**Summary of bulk modulus and mean nearest-neighbour distance for crystals of space group Pm-3m that contain oxygen**

The table below gives the calculated bulk modulus and mean nearest-neighbour distance of 6 crystals of space group Pm-3m that contain oxygen, obtained with r2SCAN+rVV10 in VASP 6.6.1.

```
crystal  bulk modulus (GPa)  mean nearest-neighbour distance (Å)
La3InO                 72.6                                 2.74
Y3InO                  89.2                                 2.57
SbO                   121.5                                 2.30
TiO                   227.5                                 2.03
NbO                   264.6                                 2.10
Hf3NbO8               284.3                                 2.17
```

Of these crystals, La3InO has the largest mean nearest-neighbour distance, at 2.74 Å, whilst TiO has the smallest mean nearest-neighbour distance, at 2.03 Å. Crystals with a higher bulk modulus tend to have a smaller mean nearest-neighbour distance. The tendency does not hold for Hf3NbO8 against TiO: the bulk modulus is higher for Hf3NbO8 (284.3 GPa against 227.5 GPa), whereas its mean nearest-neighbour distance is larger (2.17 Å against 2.03 Å).